The following values of work function and density of states near the Fermi level were calculated for 9 films that contain barium with HSE06, using the unnamed code. The calculations used structures previously relaxed with r2SCAN.

```
crystal         crystal structure    film  work function (eV)  DOS within 0.2 eV of the Fermi level (states/eV per atom)
Ba2Sr7(10-10)               P-3m1  11.6 Å                 2.4                                                      1.390
BaPdSiGe2(100)               I4mm   4.5 Å                 3.5                                                      0.453
BaMg2Ge2(100)              I4/mmm   6.9 Å                 3.5                                                      0.417
BaAg2Ge2(100)              I4/mmm   9.1 Å                 3.6                                                      0.356
BaMgAgGe2(100)              I-4m2   9.0 Å                 3.3                                                      0.352
Ba2IrO4(100)               I4/mmm   6.0 Å                 3.5                                                      0.312
BaMo3Se3(0001)             P6_3/m  11.2 Å                 3.1                                                      0.299
BaPt4Si4(100)                I4/m   8.4 Å                 4.1                                                      0.288
Ba2CuO3(100)                 Immm   9.4 Å                 2.7                                                      0.211
```

Of the crystals listed, BaPt4Si4(100) has the largest work function (4.1 eV) and Ba2Sr7(10-10) the smallest work function (2.4 eV). The work function varies without clear dependence on the density of states near the Fermi level in this table.